Below are the defect formation energy and maximum shift of a host atom of 10 point defects in crystals that contain tungsten. All values come from PBE+D3(BJ) calculations run in the unnamed plane-wave code.

| crystal | crystal structure | defect | defect formation energy (eV) | max. shift of a host atom (Å) |
|---|---|---|---|---|
| ReW2MoS8 | Pmm2 | W vacancy (site 1 of 2), cell of 23 atoms | 6.05 | 0.089 |
| TaWS4 | P-3m1 | Ta vacancy, cell of 47 atoms | 5.57 | 0.069 |
| VWSeS3 | P3m1 | V vacancy, cell of 23 atoms | 5.39 | 0.117 |
| WMo3Se6S2 | Cm | Mo vacancy (site 3 of 3), cell of 23 atoms | 5.14 | 0.517 |
| Nb2W2Se7S | P3m1 | Nb vacancy (site 1 of 2), cell of 47 atoms | 4.18 | 0.062 |
| V2W2Te3S5 | Cm | V vacancy (site 2 of 2), cell of 23 atoms | 4.06 | 0.263 |
| WMo3Se8 | P-6m2 | Se vacancy (site 1 of 4), cell of 35 atoms | 3.16 | 0.088 |
| WTe2 | Pmn2_1 | Te vacancy (site 3 of 4), cell of 23 atoms | 3.09 | 0.537 |
| NbW2MoS8 | Pmm2 | Nb-on-S antisite (next to 2 Mo and 1 W), cell of 24 atoms | 2.72 | 0.183 |
| VW3S8 | Pmm2 | V-on-W antisite (site 2 of 3), cell of 24 atoms | 0.00 | 0.053 |

Here, maximum shift of a host atom seems unrelated to defect formation energy. Ranked by defect formation energy, the W vacancy in ReW2MoS8 stands at the top with 6.05 eV and the V-on-W antisite in VW3S8 at the bottom with 0.00 eV. In these results, defects are neutral and energies refer to atoms exchanged with the pure elements.